**Band gap and elastic constant C33 of crystals with the rutile structure**

The following table collects the band gap and elastic constant C33 for 6 crystals with the rutile structure. Every entry comes from a calculation with r2SCAN+D3(BJ) in VASP 6.6.1.

\begin{tabular}{lrr}
\hline
crystal & band gap (eV) & C33 (GPa) \\
\hline
Se2C & 2.453 & 8.03 \\
CS2 & 3.159 & 8.94 \\
CO2 & 7.184 & 18.23 \\
SeI2 & 1.046 & 52.55 \\
SI2 & 1.163 & 66.61 \\
TeO2 & 0.000 & 274.95 \\
\hline
\end{tabular}

Now compare band gap with elastic constant C33. On the whole, the crystals with a larger band gap are the ones whose elastic constant C33 is lower. An exception appears with CO2 and Se2C. Although CO2 has the larger band gap (7.184 eV against 2.453 eV), its elastic constant C33 of 18.23 GPa is higher than the 8.03 GPa of Se2C. Reading down the band gap column, CO2 has the largest value at 7.184 eV, and TeO2 has the smallest at 0.000 eV.